We calculated the maximum gap near the Fermi level and maximum atomic spin moment of 12 point defects in crystals that contain zinc with PBEsol, using GPAW 26.7.0, and collect the results here. The structures used here come from an earlier relaxation with PBE.

```
crystal    crystal structure                                             defect  max. gap near the Fermi level (eV)  max. spin moment of an atom (μB)
Mg5ZnO6                 C2/m         Mg vacancy (site 3 of 3), cell of 23 atoms                               3.419                               0.2
MgZnW2O8                  P2                         Cl-doped, cell of 24 atoms                               2.492                               0.6
MgZnSi2N4               P2_1                                            12.5% C                               2.459                               0.2
ZnWO4                   P2/c                         Cu-doped, cell of 24 atoms                               1.621                               0.6
Zn6SeS5                 P3m1         Zn vacancy (site 4 of 6), cell of 35 atoms                               1.537                               0.0
ZnAl2Se4                 I-4                         Ge-doped, cell of 35 atoms                               1.184                               0.1
MgZnO2                  P3m1  16.7% N, +0.8% biaxial strain in the (0001) plane                               1.171                               0.2
ZnGa2S4                  I-4                         Pb-doped, cell of 35 atoms                               1.030                               0.1
ZnSiN2                  P3m1         N vacancy (next to 1 Si), cell of 35 atoms                               0.587                               0.1
ZnCdTe2                 P3m1                         Mn-doped, cell of 36 atoms                               0.531                               4.1
InGaZnO4                 R3m                          N-doped, cell of 28 atoms                               0.480                               0.2
MgZn7O8                   Pm                                           7.14% Cu                               0.270                               0.5
```

Knowing the maximum atomic spin moment of a crystal here tells you little about its maximum gap near the Fermi level. In this table, the Mg vacancy in Mg5ZnO6 has the largest maximum gap near the Fermi level, at 3.419 eV, and MgZn7O8 with 7.14% Cu the smallest, at 0.270 eV. The mean maximum gap near the Fermi level is 1.962 eV for the 5 crystals that contain magnesium and 0.996 eV for all others.